For 17 point defects in crystals that contain oxygen, the table gives substitution energy and gap between filled and empty levels as calculated with HSE06 in the unnamed plane-wave code.

\begin{tabular}{lrrrr}
\hline
crystal & crystal structure & defect & substitution energy (eV) & gap between filled and empty levels (eV) \\
\hline
MgO2 & Pa-3 & Pb-doped, cell of 48 atoms & 5.535 & 4.463 \\
LiNbO3 & R3c & As-doped, cell of 40 atoms & 6.178 & 4.411 \\
GeO2 & P4\_2/mnm & Pt-doped, cell of 24 atoms & 3.608 & 3.541 \\
ZrO2 & P4\_2/nmc & Ru-doped, cell of 48 atoms & 8.677 & 2.416 \\
SiO2 & P4\_2/mnm & Re-doped, cell of 48 atoms & 6.358 & 1.920 \\
SnO2 & P4\_2/mnm & Te-doped, cell of 24 atoms & 3.498 & 1.781 \\
In2O3 & R-3c & Au-doped, cell of 30 atoms & 5.911 & 1.544 \\
PbTiO3 & P4mm & C-doped, cell of 30 atoms & 8.017 & 1.393 \\
Sc2O3 & C2/m & P-doped, cell of 45 atoms & 8.079 & 1.388 \\
LiTaO3 & R3c & Ge-doped, cell of 40 atoms & 9.668 & 1.363 \\
Ta2O5 & Cmmm & Fe-doped, cell of 28 atoms & 9.401 & 1.321 \\
NbBr2O & – & Sb-doped, sheet, cell of 32 atoms & 4.533 & 1.210 \\
SrTiO3 & I4/mcm & Ba-doped, cell of 40 atoms & 11.671 & 0.508 \\
CdSnO3 & Pnma & Ga-doped, cell of 40 atoms & 2.309 & 0.368 \\
BiFeO3 & R3c & Ta-doped, cell of 40 atoms & -3.002 & 0.145 \\
Ba3SnO & Pm-3m & S-doped, cell of 40 atoms & 1.805 & 0.000 \\
In2Si2O7 & Fd-3m & Ga-doped, cell of 44 atoms & 5.311 & 0.000 \\
\hline
\end{tabular}

No clear link between gap between filled and empty levels and substitution energy appears in these data.